Density of states near the Fermi level, volume per atom and density for crystals of two elements

The table lists the density of states near the Fermi level, volume per atom and density of 15 crystals of two elements, calculated with rVV10 in Quantum ESPRESSO. Unlike the other columns, the mean atomic mass needs no calculation and follows from the formula.

```
crystal	structure	DOS within 0.2 eV of the Fermi level (states/eV per atom)	mean atomic mass (u)	volume per atom (Å³)	density (g/cm³)
NbN	rock salt	0.524	53	11.08	8.015
ZrAg	P4/nmm	0.584	100	20.54	8.049
Mg2Pd	antifluorite	0.326	52	21.05	4.077
CaSi2	fluorite	0.410	32	24.82	2.146
WO2	rutile	0.277	72	11.50	10.387
InP	rock salt	0.576	73	21.77	5.561
TaW7	Im-3m	0.420	183	16.56	18.397
Mg2Cu	antifluorite	0.462	37	20.63	3.010
CaSi2	P6/mmm	0.542	32	20.80	2.561
MoN	wurtzite	0.702	55	12.15	7.512
Na3Hg	Fm-3m	0.409	67	28.11	3.981
ZrCu	CsCl type	1.431	77	17.68	7.269
LaIn	CsCl type	0.614	127	31.23	6.745
LaMg	CsCl type	1.031	82	31.04	4.365
CaSn3	Cu3Au type	0.328	99	27.37	6.010
```

The density and the mean atomic mass tend to rise together: where the density is higher, the mean atomic mass is usually higher. Compare NbN and LaMg: the density of NbN is higher (8.015 g/cm³ against 4.365 g/cm³), while its mean atomic mass of 53 u is lower than the 82 u of LaMg.

LaMg is less dense than NbN even though its atoms are heavier. They take up more room, with a volume per atom of 31.04 Å³ against 11.08 Å³. Since density is mean atomic mass divided by volume per atom, this accounts for the difference. The mean density is 3.572 g/cm³ for the 3 crystals that contain calcium and 7.281 g/cm³ for all others. At the two ends of the density range are TaW7, with 18.397 g/cm³, and CaSi2 (fluorite), with 2.146 g/cm³.